### Poisson's ratio, bulk modulus and density across crystals that contain barium

The table lists the Poisson's ratio, bulk modulus and density of 14 crystals that contain barium, calculated with SevenNet-0+D3(BJ) in SevenNet.

```
crystal             structure  Poisson's ratio  bulk modulus (GPa)  density (g/cm³)
Ba2TaAlO6              P4/mmm            0.232                 155             7.41
Ba3HfSn2O9             P4/mmm            0.247                 149             7.43
BaSrHf2O6                Cmmm            0.253                 168             7.91
BaSrHfTiO6               Pmmm            0.258                 171             6.80
BaZrI2O2                 P4mm            0.265                  35             5.93
Ba2Hf2S3O3               Fmmm            0.281                 119             6.66
BaHfSO2                P4/mmm            0.285                 148             7.05
Ba2Hf2S5O              I4/mmm            0.288                  83             5.92
BaZr2O5                  C2/m            0.314                 116             5.36
BaLiGaF6                P-31c            0.317                  49             4.05
BaSrF4                   Imma            0.318                  60             4.50
BaMgAg2P2O8             P-3m1            0.343                  96             5.31
CsBaI3       cubic perovskite            0.375                  29             3.77
BaTl2O2                  R-3m            0.402                  33             8.31
```

A higher bulk modulus tends to go with a lower Poisson's ratio. Not all crystals follow this. BaZr2O5 has a higher bulk modulus than BaZrI2O2 (116 GPa against 35 GPa) but a higher Poisson's ratio (0.314 against 0.265). Crystals that contain oxygen (11 in the table) average 116 GPa in bulk modulus, the rest 46 GPa.

Whether every one of these crystals can actually be made is not settled by such calculations. Some exist only on paper.